### Band gaps calculated for crystals of space group Imm2

We calculated the band gaps of 8 crystals of space group Imm2 with SCAN in VASP. The table gives the values. All structures used here had first been relaxed with PBE. Unlike the other columns, the mean atomic mass did not come from the calculations. It followed directly from the formula.

| crystal | band gap (eV) | mean atomic mass (u) |
|---|---|---|
| AlWMo | 0.000 | 102.3 |
| Ga2In3As4P | 0.000 | 81.5 |
| GaIn2SbAs2 | 0.000 | 95.2 |
| In5AsP4 | 0.496 | 77.3 |
| Si5Ge | 0.819 | 35.5 |
| AlGa2As3 | 0.946 | 65.2 |
| Ga5AsP4 | 1.530 | 54.7 |
| Al5AsP4 | 1.768 | 33.4 |

For Al5AsP4 1.768 eV, Ga5AsP4 1.530 eV, In5AsP4 0.496 eV, which differed only in one element taken from further down the same group, the band gap fell at each step. A larger band gap tended to go with a lower mean atomic mass in this set. Comparing AlGa2As3 with Si5Ge went against the tendency: the band gap of AlGa2As3 was larger (0.946 eV against 0.819 eV), yet its mean atomic mass was higher (65.2 u against 35.5 u). Splitting the table gave a mean band gap of 0.165 eV for the 3 crystals that contain indium and of 1.013 eV for the rest.